### Calculated band gap and elastic constant C13 of crystals that contain tellurium

Each of the 14 crystals that contain tellurium below is given with its band gap and elastic constant C13. These were calculated with PBE in the unnamed code.

```
crystal        structure  band gap (eV)  C13 (GPa)
CdHg2Te2Se          P3m1            0.0      23.85
Hg3TeS2            I-4m2            0.0      38.03
BaZrTe3         P6_3/mmc            0.0      15.85
Zn3Cd2Te3Se2         R3m            0.2      26.63
Zn3Te2Se            P3m1            0.6      26.05
MgZn2HgTe4         P-4m2            0.7      31.21
Zn6Te2SeS3          P31m            0.7      30.61
Ga2HgTe4             I-4            0.7      20.03
Be3HgTe2S2           R3m            0.8      32.94
LiYTeSe             P3m1            1.0      10.30
NaBiTe2             R-3m            1.0      17.07
ZnTe            wurtzite            1.1      21.94
LiYTe2               R3m            1.5      12.41
Mg3Zn3TeSe3S2       P31m            1.6      32.23
```

The band gap and the elastic constant C13 show no clear relation here.